I ran r2SCAN calculations in VASP on 19 crystals that contain oxygen, and the table below collects their band gaps. The crystal structures were relaxed beforehand with PBE. The mean atomic mass is not a calculated result. It follows directly from the formula.

| crystal | structure | band gap (eV) | mean atomic mass (u) |
|---|---|---|---|
| NaLiO | P6_3/mmc | 3.55 | 15.31 |
| Al2CO | Ima2 | 0.24 | 20.49 |
| LiNiO2 | Fd-3m | 0.00 | 24.41 |
| V3O4 | Fd-3m | 0.00 | 30.97 |
| ZrTi2O6 | C222 | 4.07 | 31.44 |
| CdSO4 | Pmn2_1 | 3.69 | 34.74 |
| CuScO2 | P6_3/mmc | 2.63 | 35.12 |
| MgZn3O4 | P3m1 | 1.54 | 35.56 |
| HfNbSi2O8 | P2 | 0.00 | 37.96 |
| Na2Sn2O5 | P4/mmm | 0.00 | 40.38 |
| NbO2 | I4_1/a | 0.49 | 41.63 |
| LiEuO2 | R-3m | 0.24 | 47.72 |
| LaFeO3 | cubic perovskite | 0.00 | 48.55 |
| CdSnO3 | Pnma | 1.21 | 55.82 |
| Sr2NbAuO6 | Fm-3m | 0.00 | 56.11 |
| MgHf2CdO6 | R3 | 4.09 | 58.97 |
| Hf3SnO8 | I-42m | 4.15 | 65.18 |
| HfO2 | P4_2/nmc | 5.15 | 70.16 |
| Ba3CaP2O | P4/mmm | 0.00 | 75.72 |

ZrTi2O6 and MgHf2CdO6 share almost the same band gap, at 4.07 eV and 4.09 eV, but their mean atomic mass differs, 31.44 u for ZrTi2O6 and 58.97 u for MgHf2CdO6. I find no clear link between the band gap and the mean atomic mass for these crystals. Averaged over the 4 crystals that contain hafnium, the band gap is 3.35 eV, against 1.18 eV for the rest.